This table gives 11 molybdenum-doped crystals with their substitution energy, distance to the site's neighbours and change in volume per atom, calculated in VASP with PBEsol.

```
crystal	crystal structure	defect	substitution energy (eV)	mean distance to neighbours (Å)	change in volume (%)
Nb3Al	Pm-3n	Mo-doped, cell of 32 atoms	-0.035	2.96	-0.5
ZrCr2	cubic Laves	Mo-doped, cell of 24 atoms	0.368	2.91	-1.6
TaNbP2	C2	Mo-doped, cell of 36 atoms	0.552	2.49	-0.4
TaCu2AgSe4	P-42m	Mo-doped, cell of 32 atoms	1.989	2.42	-0.5
HfCo2	cubic Laves	Mo-doped, cell of 24 atoms	0.638	2.42	2.4
TaCo2	cubic Laves	Mo-doped, cell of 24 atoms	0.701	2.38	2.3
ZrHfTiN3	P3m1	Mo-doped, cell of 24 atoms	3.062	2.21	0.2
HfTi2CN2	Imm2	Mo-doped, cell of 30 atoms	2.425	2.21	0.2
LuVS4	I4_1/amd	Mo-doped, cell of 36 atoms	1.406	2.18	0.7
Ti2NbN3	I4/mmm	Mo-doped, cell of 30 atoms	1.681	2.16	-0.5
Ta2NbN3	P3	Mo-doped, cell of 36 atoms	1.614	2.01	-0.3
```

A larger distance to the site's neighbours generally goes with a lower substitution energy here, though not in every case. Compare Mo-doped ZrHfTiN3 and Mo-doped Ta2NbN3. Mo-doped ZrHfTiN3 has a larger distance to the site's neighbours (2.21 Å vs 2.01 Å), but its substitution energy is higher: 3.062 eV vs 1.614 eV. Of all entries, Mo-doped Nb3Al has the largest distance to the site's neighbours, 2.96 Å, and Mo-doped Ta2NbN3 the smallest distance to the site's neighbours, 2.01 Å. The defect energies are for neutral defects, with atoms exchanged with the pure elements.